This section collects density of states near the Fermi level and outward shift of the neighbours for 8 point defects in crystals that contain tellurium. All values are my own rev-vdW-DF2 results from VASP.

| crystal | crystal structure | defect | DOS within 0.4 eV of the Fermi level (states/eV per atom) | mean outward shift of neighbours (Å) |
|---|---|---|---|---|
| AlBiSb2Te5 | P3m1 | Te vacancy (site 3 of 5), cell of 35 atoms | 0.421 | −0.4 |
| NiTe2 | CdI2 type | Ni-on-Te antisite, cell of 27 atoms | 0.534 | −0.1 |
| Nb2W2Te3Se5 | P3m1 | Se vacancy (site 3 of 5), cell of 35 atoms | 0.461 | −0.1 |
| NbWTe4 | P-6m2 | W vacancy, cell of 23 atoms | 0.730 | −0.1 |
| PtTeSe | P3m1 | Pt-on-Se antisite, cell of 27 atoms | 0.327 | 0.0 |
| Pd2TeSe3 | Pc | Pd vacancy (next to 4 Se and 2 Te), cell of 23 atoms | 0.580 | 0.0 |
| TiMoTe2Se2 | P3m1 | Se-on-Mo antisite, cell of 24 atoms | 0.623 | 0.2 |
| TiMoTe4 | P-6m2 | Te-on-Ti antisite, cell of 24 atoms | 0.395 | 0.2 |

In this set, knowing the outward shift of the neighbours of a crystal tells little about its density of states near the Fermi level.